## Distance to the site's neighbours and maximum atomic spin moment of silver-doped crystals

This table brings together 13 silver-doped crystals and reports their distance to the site's neighbours and maximum atomic spin moment, which we compute with r2SCAN+rVV10 in the unnamed plane-wave code.

```json
[
  {"crystal": "BiFeO3", "crystal structure": "R3c", "defect": "Ag-doped, cell of 40 atoms", "mean distance to neighbours (Å)": 2.17, "max. spin moment of an atom (μB)": 3.878},
  {"crystal": "InN", "crystal structure": "wurtzite", "defect": "Ag-doped, cell of 36 atoms", "mean distance to neighbours (Å)": 2.22, "max. spin moment of an atom (μB)": 0.385},
  {"crystal": "MoO3", "crystal structure": "P2_1/m", "defect": "Ag-doped, cell of 32 atoms", "mean distance to neighbours (Å)": 1.99, "max. spin moment of an atom (μB)": 1.745},
  {"crystal": "CrF2", "crystal structure": "P2_1/c", "defect": "Ag-doped, −1.2% biaxial strain in the (100) plane, cell of 36 atoms", "mean distance to neighbours (Å)": 2.35, "max. spin moment of an atom (μB)": 3.080},
  {"crystal": "MnNiHO3", "crystal structure": "Cmc2_1", "defect": "Ag-doped, cell of 24 atoms", "mean distance to neighbours (Å)": 2.12, "max. spin moment of an atom (μB)": 3.356},
  {"crystal": "FeCu2SnS4", "crystal structure": "Fmm2", "defect": "Ag-doped, cell of 32 atoms", "mean distance to neighbours (Å)": 2.48, "max. spin moment of an atom (μB)": 3.202},
  {"crystal": "SnS2", "crystal structure": "CdI2 type", "defect": "Ag-doped, cell of 27 atoms", "mean distance to neighbours (Å)": 2.53, "max. spin moment of an atom (μB)": 0.195},
  {"crystal": "MnGa2Se4", "crystal structure": "I-4", "defect": "Ag-doped, cell of 35 atoms", "mean distance to neighbours (Å)": 2.60, "max. spin moment of an atom (μB)": 4.381},
  {"crystal": "SiO2", "crystal structure": "Ibam", "defect": "Ag-doped, cell of 54 atoms", "mean distance to neighbours (Å)": 1.97, "max. spin moment of an atom (μB)": 0.168},
  {"crystal": "PbO", "crystal structure": "Pbcm", "defect": "Ag-doped, cell of 32 atoms", "mean distance to neighbours (Å)": 2.20, "max. spin moment of an atom (μB)": 0.340},
  {"crystal": "ZnO", "crystal structure": "zinc blende", "defect": "Ag-doped, cell of 32 atoms", "mean distance to neighbours (Å)": 2.21, "max. spin moment of an atom (μB)": 0.238},
  {"crystal": "Mg2GeO4", "crystal structure": "spinel", "defect": "Ag-doped, cell of 56 atoms", "mean distance to neighbours (Å)": 2.22, "max. spin moment of an atom (μB)": 0.446},
  {"crystal": "Ti3PbO7", "crystal structure": "P2_1/m", "defect": "Ag-doped, cell of 44 atoms", "mean distance to neighbours (Å)": 2.28, "max. spin moment of an atom (μB)": 0.422}
]
```

The distance to the site's neighbours and the maximum atomic spin moment show no clear relation in this table. Ag-doped SiO2 has the smallest distance to the site's neighbours of the set and Ag-doped MnGa2Se4 the largest, with 1.97 Å and 2.60 Å.